Using VASP 6.6.1 and revPBE, we determined the density, Fermi velocity and density of states near the Fermi level of 12 elemental crystals. The table summarizes these results.

| crystal | structure | density (g/cm³) | mean Fermi velocity (×10⁵ m/s) | DOS within 0.2 eV of the Fermi level (states/eV per atom) |
|---|---|---|---|---|
| Au | fcc | 17.9 | 13.21 | 0.3 |
| Cu | hcp | 8.5 | 9.89 | 0.3 |
| W | bcc | 18.7 | 7.92 | 0.5 |
| Li | fcc | 0.5 | 8.05 | 0.5 |
| Fe | bcc | 8.0 | 3.83 | 1.0 |
| Ir | fcc | 21.8 | 7.41 | 1.0 |
| Zr | hcp | 6.4 | 3.24 | 1.0 |
| Nb | fcc | 8.1 | 4.86 | 1.5 |
| Rh | hcp | 12.0 | 3.83 | 1.8 |
| Pt | fcc | 20.5 | 4.05 | 1.9 |
| Ru | bcc | 11.7 | 3.56 | 2.1 |
| Ti | bcc | 4.5 | 2.90 | 2.4 |

In general, a higher Fermi velocity went together with a lower density of states near the Fermi level, although not in every case. Against this tendency, the Fermi velocity of Pt (4.05 ×10⁵ m/s) exceeded that of Zr (3.24 ×10⁵ m/s), while the density of states near the Fermi level of Pt, at 1.9 states/eV per atom, was higher than that of Zr, at 1.0 states/eV per atom. A second deviation was observed for Nb, whose Fermi velocity of 4.86 ×10⁵ m/s exceeded the 3.83 ×10⁵ m/s of Fe, and whose density of states near the Fermi level of 1.5 states/eV per atom was nonetheless higher than that of Fe (1.0 states/eV per atom). The calculations placed Au at the top of the range in Fermi velocity, with 13.21 ×10⁵ m/s, and Ti at the bottom, with 2.90 ×10⁵ m/s.

As is typical for revPBE, the calculated volumes were expected to be slightly too large and the densities correspondingly slightly too low.